For this exercise, 13 crystals of space group P-6m2 were calculated with PBEsol in VASP, and the table gives their volume per atom and formation energy.

\begin{tabular}{lrr}
\hline
crystal & volume per atom (Å³) & formation energy (eV/atom) \\
\hline
Y8BiSb3S6 & 26.63 & -1.539 \\
In7Bi & 26.53 & 0.016 \\
Cd3Te2Se & 25.88 & -0.254 \\
KNa5P2 & 25.33 & -0.262 \\
La2Co2I & 24.15 & -0.678 \\
Si5Sn & 22.12 & 0.110 \\
Y2InP3 & 22.00 & -0.929 \\
Sc2GaInS6 & 21.59 & -1.110 \\
Zn3InAs2P & 20.47 & -0.029 \\
KLi2CuS2 & 17.64 & -0.493 \\
MgTiInC & 15.96 & -0.287 \\
ZrHf3N4 & 11.45 & -1.945 \\
ZnCo6P4 & 10.89 & -0.626 \\
\hline
\end{tabular}

If we sort the crystals by volume per atom, the formation energy goes up and down without a clear pattern. The 3 crystals that contain sulfur have a mean formation energy of -1.047 eV/atom. The others have a mean of -0.488 eV/atom.